Density, band gap and lattice parameter a of crystals of space group I-4m2 that contain phosphorus

This entry covers 13 crystals of space group I-4m2 that contain phosphorus. Their density, band gap and lattice parameter a were calculated with LDA, using SIESTA. Mean atomic masses are taken from the formulas.

```
crystal    density (g/cm³)  mean atomic mass (u)  band gap (eV)  a (Å)
AlIn2SbP2              4.7                    73          0.465   4.20
In3As2P                5.4                    88          0.000   4.24
AlIn2Sb2P              5.0                    89          0.276   4.35
YCoCuP2                6.7                    55          0.000   3.79
Ga3As2P                5.0                    65          0.943   3.94
AlB2PN2                3.3                    18          0.890   2.95
Ga3BiP2                5.7                    80          0.000   4.03
Al3AsP2                2.9                    36          1.360   3.91
Ga2In3P5               4.6                    64          0.969   4.01
Ga3AsP2                4.6                    58          1.351   3.89
In3SbP2                5.2                    88          0.000   4.30
In3AsP2                5.1                    80          0.267   4.19
Ga3SbP2                4.8                    65          0.503   3.99
```

- In the series Ga3AsP2 1.351 eV, Ga3SbP2 0.503 eV, Ga3BiP2 0.000 eV, one element moves down its group of the periodic table. The band gap falls at each step.
- Where the density is higher, the band gap is mostly smaller.
- Ga3As2P has a higher density than AlIn2SbP2, at 5.0 g/cm³ against 4.7 g/cm³. Yet its band gap is larger, at 0.943 eV against 0.465 eV.
- Ga3As2P and In3AsP2 match closely in density (5.0 g/cm³, 5.1 g/cm³). Their band gap values of 0.943 eV and 0.267 eV do not.